Crystals of space group Cm compared by shear modulus, refractive index and static permittivity

The table below gathers 7 crystals of space group Cm and gives their shear modulus, refractive index and static permittivity, all calculated with r2SCAN in the unnamed plane-wave code.

```
crystal	shear modulus (GPa)	long-wavelength refractive index	static relative permittivity
YSc4InN6	134.7	3.0	52
Sc3Ga2InN6	115.3	2.9	51
Sc3AlGaInN6	130.9	2.8	43
ScInN2	48.4	2.5	12
Sc2AlIn3N6	57.2	2.5	11
Sc2SiGeO7	65.7	1.9	11
In2SiGeO7	58.1	1.8	10
```

As a rule, crystals with a higher static permittivity here also have a higher shear modulus, though the pattern is not without exceptions. The comparison between ScInN2 and In2SiGeO7 breaks the pattern. The static permittivity is 12 for ScInN2 and 10 for In2SiGeO7, but the shear modulus of ScInN2, 48.4 GPa, is lower than the 58.1 GPa found for In2SiGeO7. The highest shear modulus in the table belongs to YSc4InN6, at 134.7 GPa, while ScInN2 sits at the other end with 48.4 GPa.